Calculations with PBEsol, run in VASP 6.6.1, provide the maximum zone-centre phonon frequency without LO shift, density, minimum direct gap and minimum optical phonon frequency of the 16 crystals of space group Fm-3m in the table below.

<table>
<tr><th>crystal</th><th>max. phonon at Γ, no LO shift (cm⁻¹)</th><th>density (g/cm³)</th><th>minimum direct gap (eV)</th><th>min. optical phonon at Γ (cm⁻¹)</th></tr>
<tr><td>Mg2FeH6</td><td>1928</td><td>2.89</td><td>1.775</td><td>222.0</td></tr>
<tr><td>Ba2TaGaO6</td><td>789</td><td>7.96</td><td>3.942</td><td>126.1</td></tr>
<tr><td>Rb2PdF6</td><td>595</td><td>4.19</td><td>2.261</td><td>64.6</td></tr>
<tr><td>Cs2GeCl6</td><td>295</td><td>3.44</td><td>2.177</td><td>50.0</td></tr>
<tr><td>Tl2SnCl6</td><td>306</td><td>5.12</td><td>2.297</td><td>-26.7</td></tr>
<tr><td>K2TeCl6</td><td>294</td><td>2.71</td><td>2.669</td><td>-45.7</td></tr>
<tr><td>Cs3AlF6</td><td>556</td><td>4.58</td><td>6.484</td><td>-51.5</td></tr>
<tr><td>Sr2ZrGeO6</td><td>826</td><td>5.83</td><td>4.272</td><td>-103.1</td></tr>
<tr><td>Sr2HfSnO6</td><td>842</td><td>6.96</td><td>3.993</td><td>-165.7</td></tr>
<tr><td>SrCaTi2O6</td><td>857</td><td>4.57</td><td>1.835</td><td>-166.0</td></tr>
<tr><td>Ca2ZrTiO6</td><td>886</td><td>4.18</td><td>2.448</td><td>-224.5</td></tr>
<tr><td>CaTi2GeO6</td><td>884</td><td>4.46</td><td>1.950</td><td>-231.0</td></tr>
<tr><td>TaSn2BiO6</td><td>840</td><td>7.88</td><td>0.545</td><td>-232.7</td></tr>
<tr><td>Mg2ZrPbO6</td><td>862</td><td>5.28</td><td>0.693</td><td>-303.5</td></tr>
<tr><td>Mg2NbAlO6</td><td>946</td><td>4.07</td><td>1.655</td><td>-309.9</td></tr>
<tr><td>Rb2NbVO6</td><td>786</td><td>5.61</td><td>0.582</td><td>-402.7</td></tr>
</table>

Across the table, the density and the minimum optical phonon frequency vary without any evident connection. The lowest density belongs to K2TeCl6 (2.71 g/cm³), the highest density to Ba2TaGaO6 (7.96 g/cm³). Crystals that contain tin, 3 in this table, reach a mean density of 6.65 g/cm³, while the others average 4.60 g/cm³. In this table, a negative phonon frequency stands for an imaginary frequency. An imaginary frequency means that the structure is not stable in this form.